## A look at crystals that contain platinum through their volume per atom, formation energy and density

Using VASP 6.6.1 and the PBE method, we computed the volume per atom, formation energy and density for 18 crystals that contain platinum, and the table gathers them in one place. The mean atomic mass was not computed in the calculations but derived from the formula.

```
crystal        structure  volume per atom (Å³)  formation energy (eV/atom)  mean atomic mass (u)  density (g/cm³)
NiAg2PtMo4          Pmm2                15.364                       0.232                 106.7           11.528
NiPt2Ge           Pmn2_1                15.284                      −0.190                 130.4           14.164
InPt6Bi           P4/mmm                17.305                      −0.205                 186.8           17.924
Co2PtGe6            Immm                16.415                      −0.206                  83.2            8.416
CdPtSe2            P-3m1                25.878                      −0.206                 116.4            7.467
In3Pt3Sn2           Pmm2                23.438                      −0.231                 145.9           10.336
Al7Pt               Cmmm                15.902                      −0.234                  48.0            5.012
In2Pt8Bi          P4/mmm                17.936                      −0.266                 181.8           16.827
Ni3PtSi8          P4/mmm                14.195                      −0.357                  49.7            5.809
Ti2PdPtGe4            Pm                16.979                      −0.442                  86.0            8.408
Ni3Pt5Si6Ge2          Pm                14.560                      −0.541                  91.6           10.444
Co2Ni4PtIrSi8         Pm                12.848                      −0.562                  60.3            7.792
NiPt3Si4          Pmc2_1                14.608                      −0.626                  94.5           10.746
Pt2RhIrO8           Pmmm                11.047                      −0.644                  67.8           10.187
Ti2Ni3PtSi2           Pm                13.196                      −0.645                  65.4            8.228
ZrPtSi2             Pmma                16.663                      −0.677                  85.6            8.532
Al3AgPtRh           P4mm                14.940                      −0.678                  81.1            9.018
Cs3PtO2         P4_2/mnm                30.252                      −0.928                 104.3            5.725
```

Of all the crystals in the table, InPt6Bi has the highest density, at 17.924 g/cm³, and Al7Pt has the lowest, at 5.012 g/cm³. Crystals with a higher mean atomic mass tend to have a higher density as well.

Compare CdPtSe2 and Pt2RhIrO8: the mean atomic mass is higher for CdPtSe2 (116.4 u, against 67.8 u), while the density is lower (7.467 g/cm³, against 10.187 g/cm³). Of the two, CdPtSe2 is the less dense even though its atoms are heavier. The explanation lies entirely in the space they occupy: 25.878 Å³ per atom in CdPtSe2, against 11.047 Å³ in Pt2RhIrO8. Likewise, when Cs3PtO2 is compared with Al3AgPtRh, the mean atomic mass is higher for Cs3PtO2 (104.3 u, against 81.1 u for Al3AgPtRh), but the density of Cs3PtO2 is lower than that of Al3AgPtRh, with 5.725 g/cm³ against 9.018 g/cm³. The atoms of Cs3PtO2 are heavier than those of Al3AgPtRh, yet Cs3PtO2 is still the less dense crystal. This is because its atoms are more spread out, with a volume per atom of 30.252 Å³ against 14.940 Å³. As a rule, PBE overestimates volumes slightly, which makes the calculated densities slightly too low. A calculation of this sort does not reveal whether all of these crystals can be synthesised. Several may exist only on paper.